Using VASP with HSE12, the minimum direct gaps were calculated for 7 crystals that contain strontium, and the results are collected below. The crystal structures had been relaxed beforehand with HSE06. The values of mean atomic mass derive from the composition, not from the calculations.

```
crystal    structure  mean atomic mass (u)  minimum direct gap (eV)
SrCa2SbN      P4/mmm                    61                    1.216
SrCa2AsN      P4/mmm                    51                    1.337
SrCu2O2     I4_1/amd                    49                    3.690
SrCa2PN       P4/mmm                    43                    1.455
BaSrTi2O6       Pmm2                    42                    4.356
SrO2            Cmcm                    40                    5.352
Sr2NbAlO6     P4/mmm                    39                    2.922
```

Of all entries, the minimum direct gap is largest for SrO2, at 5.352 eV, and smallest for SrCa2SbN, at 1.216 eV. Mean atomic mass and minimum direct gap broadly run against each other in this set, with a higher mean atomic mass usually matched by a smaller minimum direct gap.

BaSrTi2O6 and Sr2NbAlO6 run against this tendency. The mean atomic mass of BaSrTi2O6 is higher (42 u against 39 u), yet its minimum direct gap is larger (4.356 eV against 2.922 eV). Separating the table into the 3 crystals that contain calcium and the rest gives mean values of minimum direct gap of 1.336 eV and 4.080 eV, respectively. The group series SrCa2PN 1.455 eV, SrCa2AsN 1.337 eV, SrCa2SbN 1.216 eV shows a steady decrease in minimum direct gap from each member to the next.